# Table of change in volume per atom, density of states near the Fermi level and distance to the site's neighbours for point defects in crystals that contain ruthenium

For 8 point defects in crystals that contain ruthenium, the table gives change in volume per atom, density of states near the Fermi level and distance to the site's neighbours as calculated with LDA in GPAW 26.7.0.

```
crystal	crystal structure	defect	change in volume (%)	DOS within 0.4 eV of the Fermi level (states/eV per atom)	mean distance to neighbours (Å)
NiRu	R-3m	25% Pt, −0.8% biaxial strain in the (0001) plane	3.646	1.32	2.5716
RuO2	rutile	25% N	0.599	0.78	1.8903
ScRu3C	Pm-3m	25% Hf	0.118	0.54	2.8155
Hf2Ru2AsP	P-6	Pb-doped, cell of 36 atoms	1.735	0.49	2.7784
Al4CuRu	R-3m	25% Zn	-0.703	0.45	2.7019
Ga4CuRu	Pmmm	Ir-doped, cell of 24 atoms	-0.029	0.36	2.5545
Al6NiRu	P-6m2	Ag-doped, cell of 32 atoms	1.398	0.33	2.6933
Ti4AlRu5	P4/mmm	25% Hf	3.505	0.30	2.8601
```

Sorting by change in volume per atom leaves the distance to the site's neighbours without any clear pattern. NiRu with 25% Pt has the largest change in volume per atom, 3.646 %, and Al4CuRu with 25% Zn the smallest, −0.703 %.